# Table of computed minimum direct gaps for crystals that contain strontium

The following table presents the minimum direct gaps of 8 crystals that contain strontium, as calculated with AM05 using Quantum ESPRESSO 7.5. Prior to these calculations, the structures were relaxed with r2SCAN. Of the quantities listed, the mean atomic mass alone is taken from the formula and not from the calculations.

```
crystal	minimum direct gap (eV)	mean atomic mass (u)
SrSO3 (P2_1/m)	4.43	33.54
SrAl2SnO6 (I-42m)	0.93	35.63
Sr2ZrTiO6 (I4/m)	2.69	41.03
SrGe6N8 (Imm2)	3.25	42.36
SrClF (P4/nmm)	5.85	47.36
BaSrZr2O6 (Imm2)	3.53	50.34
BaSrHf2O6 (Fm-3m)	3.70	67.79
SrBiO3 (P2_1/c)	1.15	68.92
```

The values of the minimum direct gap span the interval between 0.93 eV, found for SrAl2SnO6, and 5.85 eV, found for SrClF. The minimum direct gap does not follow the mean atomic mass in any recognizable way across the crystals listed. With mean atomic masses of 67.79 u and 68.92 u, BaSrHf2O6 and SrBiO3 are nearly alike in this respect. Their minimum direct gaps, however, are 3.70 eV and 1.15 eV respectively.

These calculations make no statement about whether the crystals can all be obtained, and certain of them are known only as computed structures.